Crystals that contain boron: Poisson's ratio, shear modulus and phonon-limited resistivity at 300 K

Each of the 9 crystals that contain boron in the table has its Poisson's ratio, shear modulus and phonon-limited resistivity at 300 K listed, as calculated with PBEsol in the unnamed code.

```
crystal  structure  Poisson's ratio  shear modulus (GPa)  resistivity from phonons at 300 K (μΩ cm)
LuB2        P6/mmm            0.128               185.79                                         10
ZrB2        P6/mmm            0.134               243.01                                          5
Ti2InB    P6_3/mmc            0.237                71.88                                         22
HfNbB2        R-3m            0.253               125.62                                          8
LaMgBN      P4/nmm            0.259                56.65                                         25
TiNbB         P3m1            0.302                66.41                                         35
NiB           Cmcm            0.316               119.11                                         10
Zr2RuB    P6_3/mmc            0.371                45.46                                         62
CaPt6B2     P6/mmm            0.392                43.70                                          8
```

The Poisson's ratio ranges from 0.128 for LuB2 up to 0.392 for CaPt6B2. Crystals with a higher Poisson's ratio mostly have a lower shear modulus. NiB and LaMgBN go against this. The Poisson's ratio is 0.316 for NiB and 0.259 for LaMgBN, while the shear modulus is 119.11 GPa for NiB and 56.65 GPa for LaMgBN, so NiB has the higher shear modulus despite its higher Poisson's ratio.